For 7 crystals that contain strontium, the transverse speed of sound and mean nearest-neighbour distance given below were calculated with r2SCAN, using VASP. Values of the mean atomic mass were not calculated but follow from the composition stated in the formula.

| crystal | structure | transverse speed of sound (km/s) | mean atomic mass (u) | mean nearest-neighbour distance (Å) |
|---|---|---|---|---|
| K5SrCaP3 | I-4m2 | 2.603 | 42 | 3.254 |
| Sr3As2 | Fdd2 | 1.922 | 83 | 3.083 |
| SrGeO3 | cubic perovskite | 4.654 | 42 | 2.063 |
| Sr2FeBiO6 | Fm-3m | 3.399 | 54 | 2.169 |
| SrCaTe2 | P4/mmm | 2.309 | 96 | 3.280 |
| SrCaTi2O6 | Fm-3m | 5.138 | 32 | 2.104 |
| SrCd2Bi2 | P-3m1 | 1.453 | 146 | 3.070 |

The highest and lowest values of the transverse speed of sound are those of SrCaTi2O6 (5.138 km/s) and SrCd2Bi2 (1.453 km/s). A higher mean atomic mass tends to accompany a lower transverse speed of sound, though not in every case. Although Sr2FeBiO6 has a higher mean atomic mass than K5SrCaP3 (54 u and 42 u), its transverse speed of sound of 3.399 km/s is higher than the 2.603 km/s of K5SrCaP3. Averaged over the 3 crystals that contain oxygen, the transverse speed of sound is 4.397 km/s. Over the other crystals it is 2.072 km/s.